For 15 crystals that contain chromium, the table gives the transverse speed of sound, minimum optical phonon frequency and mean nearest-neighbour distance as calculated with PET-OMat-S using UPET.

```
crystal	structure	transverse speed of sound (km/s)	min. optical phonon at Γ (cm⁻¹)	mean nearest-neighbour distance (Å)
TaCrN2	R-3m	3.1	-209.82	2.106
Nb2CrN3	I4/mmm	3.9	-144.90	2.114
Na3CrI6	P-31c	1.1	20.07	2.908
Cr5NiTe6	P-3m1	1.9	37.82	2.803
Cr4GaIn	P4/nmm	3.1	58.26	2.511
HfCrAlC	P6_3mc	3.6	66.72	2.241
Ti6CrSiC4	P-6m2	4.8	71.26	2.214
Nb2CrN3	P-6m2	4.6	75.83	2.176
TaCrMo2P4	Pmm2	3.9	82.65	2.430
CrFe10W	Cm	3.1	84.88	2.434
ZrCr4Mo3N8	Cm	4.8	127.70	2.072
Ti2CrN3	P-3m1	4.8	132.97	2.096
Cr4AlS8	F-43m	3.7	143.99	2.232
CrMoCN	P3m1	5.0	169.81	2.091
CaCrB2O6	R-3	3.9	179.19	1.543
```

Of the crystals listed, CrMoCN has the highest transverse speed of sound, at 5.0 km/s, and Na3CrI6 the lowest, at 1.1 km/s. Crystals with a higher transverse speed of sound tend to have a smaller mean nearest-neighbour distance, though not in every case.

Compared with TaCrN2, TaCrMo2P4 has the higher transverse speed of sound (3.9 km/s against 3.1 km/s) and still the larger mean nearest-neighbour distance (2.430 Å against 2.106 Å). Averaged over the 6 crystals that contain nitrogen, the transverse speed of sound is 4.4 km/s, against 3.2 km/s for the rest. In the table of phonon frequencies, a negative value denotes an imaginary frequency. Such a mode shows that the structure is not stable in this form.